# Calculated substitution energy, distance to the site's neighbours and change in volume per atom of point defects in crystals that contain antimony

The substitution energy, distance to the site's neighbours and change in volume per atom shown below were computed for 9 point defects in crystals that contain antimony using PBE+D3(BJ) in VASP.

| crystal | crystal structure | defect | substitution energy (eV) | mean distance to neighbours (Å) | change in volume (%) |
|---|---|---|---|---|---|
| BiSb3Te3Se3 | R3m | Ti-doped, cell of 30 atoms | -1.256 | 2.7369 | -1.336 |
| Sb2SeSI2 | Pmn2_1 | Mg-doped, cell of 24 atoms | -0.847 | 2.5930 | -0.337 |
| InSbTe2Se | R3m | I-doped, cell of 35 atoms | -0.553 | 3.2740 | 0.335 |
| Sb4Te5S | P1 | Cl-doped, cell of 30 atoms | -0.331 | 2.9298 | -0.216 |
| Bi2Sb2Te3S3 | R3m | Sn-doped, cell of 30 atoms | 0.193 | 2.8226 | -1.091 |
| BiSb3Te5Se | R3m | I-doped, cell of 40 atoms | 0.534 | 3.2021 | 1.519 |
| Sb2AsS2 | C2/m | Ge-doped, cell of 30 atoms | 0.706 | 2.6335 | -0.131 |
| BiSbS2I2 | Pmc2_1 | Ge-doped, cell of 24 atoms | 1.113 | 2.4158 | -1.223 |
| BiSbTe2Se | R3m | P-doped, cell of 35 atoms | 1.355 | 2.9114 | -1.211 |

For these crystals, the substitution energy and the distance to the site's neighbours appear to vary independently of one another. Among these crystals, P-doped BiSbTe2Se has the highest substitution energy, at 1.355 eV, while Ti-doped BiSb3Te3Se3 has the lowest, at -1.256 eV.

Each defect is treated as neutral, and its energy is defined relative to the pure elements, with which atoms are exchanged.